Lattice parameter a, formation energy, Fermi velocity and density of crystals with the Heusler structure that contain tin

The lattice parameter a, formation energy, Fermi velocity and density shown below for 6 crystals with the Heusler structure that contain tin were calculated with PBE, with every run done in CP2K 2026.2.

| crystal | a (Å) | formation energy (eV/atom) | mean Fermi velocity (×10⁵ m/s) | density (g/cm³) |
|---|---|---|---|---|
| Li2MgSn | 6.764 | -0.30 | 8.35 | 3.368 |
| Li2MnSn | 6.519 | -0.09 | 5.64 | 4.495 |
| Li2CuSn | 6.364 | -0.15 | 10.44 | 5.055 |
| LiAg2Sn | 6.722 | -0.20 | 11.78 | 7.465 |
| FeRu2Sn | 6.268 | 0.07 | 3.64 | 10.160 |
| Mn2WSn | 6.120 | 0.27 | 2.81 | 11.953 |

Where the lattice parameter a is larger, the formation energy is usually lower. The rule does not hold for every pair. Although Li2MnSn has the larger lattice parameter a (6.519 Å, compared with 6.364 Å for Li2CuSn), its formation energy of -0.09 eV/atom is higher than the -0.15 eV/atom of Li2CuSn. At the two ends of the lattice parameter a range stand Li2MgSn, at the top with 6.764 Å, and Mn2WSn, at the bottom with 6.120 Å.

PBE usually gives volumes slightly larger than measured, and so densities slightly too low.